### C-axis Drude plasma energy, volume per atom and product of resistivity and mean free path across a set of crystals of two elements

Calculated values of c-axis Drude plasma energy, volume per atom and product of resistivity and mean free path for 11 crystals of two elements are collected in the table. The calculations used PBE+D3(BJ) in VASP. The column of mean atomic mass follows from the formula alone.

```
crystal	structure	c-axis Drude plasma energy (eV)	mean atomic mass (u)	volume per atom (Å³)	resistivity × mean free path (×10⁻¹⁶ Ω m²)
VSe2	P6_3/mmc	1.698	69.6	19.2	43.7
TaS2	R-3m	1.732	81.7	18.8	13.5
CaSi2	R-3m	2.882	32.1	21.7	42.6
CoS	P4/nmm	1.653	45.5	15.0	11.0
ScCl	R-3m	0.849	40.2	22.8	20.0
VSe2	R3m	1.558	69.6	19.0	34.9
AlCu	P4/mmm	9.011	45.3	12.9	8.3
AgAu	P4/mmm	8.339	152.4	17.0	9.3
MoCl	R-3m	1.248	65.7	17.0	13.8
TaO2	R3m	0.434	71.0	12.4	11.7
NbTe2	R3m	0.815	116.0	25.3	19.6
```

The product of resistivity and mean free path is largest for VSe2 (P6_3/mmc) (43.7 ×10⁻¹⁶ Ω m²) and smallest for AlCu (8.3 ×10⁻¹⁶ Ω m²). Crystals with a larger product of resistivity and mean free path mostly have a larger volume per atom as well, though not without exceptions. VSe2 (P6_3/mmc) runs against this: its product of resistivity and mean free path is larger than that of NbTe2 (43.7 ×10⁻¹⁶ Ω m² against 19.6 ×10⁻¹⁶ Ω m²), yet its volume per atom, 19.2 Å³, is smaller than the 25.3 Å³ of NbTe2.